# Calculated elastic constant C13 and density of crystals that contain barium

Listed below are 11 crystals that contain barium with their elastic constant C13 and density, calculated in UPET 0.3.1 at the PET-OMAD-S level.

| crystal | C13 (GPa) | density (g/cm³) |
|---|---|---|
| BaNa2 (P6_3/mmc) | 5 | 2.323 |
| K2Ba3SrCa2 (R3m) | 8 | 2.458 |
| BaSnS3 (P6_3/mmc) | 11 | 4.649 |
| BaIn2 (P4/nmm) | 20 | 6.123 |
| BaMg2Sb2 (P-3m1) | 23 | 4.514 |
| Ba3Sc2S6 (I4/mmm) | 28 | 3.913 |
| BaGaAu4 (P6/mmm) | 35 | 12.159 |
| Ba3In2O5F2 (I4/mmm) | 61 | 6.345 |
| Ba2InPO6 (P4/mmm) | 69 | 6.535 |
| Ba2CaWO6 (I4/m) | 71 | 6.750 |
| BaSrZr2O6 (P4/mmm) | 75 | 5.827 |

BaGaAu4 shows the highest density in the table, 12.159 g/cm³. The lowest density, 2.323 g/cm³, belongs to BaNa2. Across the table, the elastic constant C13 mostly increases with the density. BaGaAu4 and BaSrZr2O6 depart from this tendency. The density of BaGaAu4 is higher (12.159 g/cm³ against 5.827 g/cm³), but its elastic constant C13 is lower (35 GPa against 75 GPa).